This table gives 18 crystals of three elements and their density of states near the Fermi level and Fermi velocity. All values come from WC calculations run in Quantum ESPRESSO. The crystal structures had been relaxed with PBEsol before these calculations.

```
crystal     structure  DOS within 0.2 eV of the Fermi level (states/eV per atom)  mean Fermi velocity (×10⁵ m/s)
MnNi2Sb       Heusler                                                        0.6                            4.54
FeNiPd2          P2/m                                                        1.0                            3.04
LiAgSe         P4/mmm                                                        0.2                            4.93
NbMoN            P3m1                                                        0.6                            5.48
Ti2CoCu        P4/mmm                                                        1.2                            2.38
NiPtSi          I-4m2                                                        0.5                            5.73
Co2NiIr         P-6m2                                                        1.2                            2.90
Ta2WMo           Immm                                                        0.7                            6.04
NiAg2Rh        P4/mmm                                                        1.3                            2.79
Co2CuMo        P4/mmm                                                        1.1                            2.59
LiAuSe         P4/mmm                                                        0.3                            6.47
Ti2NiRh        P4/mmm                                                        1.1                            2.76
Fe2NiPt          Cmmm                                                        0.6                            4.42
PtIrSi   half-Heusler                                                        0.3                           10.57
InCuPt2        P4/mmm                                                        0.3                            6.23
HfMoN            P3m1                                                        0.3                            5.83
MgMn2Co         F-43m                                                        0.7                            1.54
Co2NiPd        P4/mmm                                                        1.3                            2.82
```

Crystals with a higher density of states near the Fermi level mostly have a lower Fermi velocity. Compare Co2NiIr and MgMn2Co. The density of states near the Fermi level is 1.2 states/eV per atom for Co2NiIr and 0.7 states/eV per atom for MgMn2Co. The Fermi velocity is 2.90 ×10⁵ m/s for Co2NiIr and 1.54 ×10⁵ m/s for MgMn2Co. So Co2NiIr has the higher density of states near the Fermi level but the higher Fermi velocity. An additional exception involves Ta2WMo and LiAgSe. Ta2WMo has a higher density of states near the Fermi level, with 0.7 states/eV per atom against 0.2 states/eV per atom for LiAgSe. Its Fermi velocity of 6.04 ×10⁵ m/s is nevertheless higher than the 4.93 ×10⁵ m/s of LiAgSe. Of the crystals in the table, PtIrSi has the highest Fermi velocity, at 10.57 ×10⁵ m/s. MgMn2Co has the lowest, at 1.54 ×10⁵ m/s.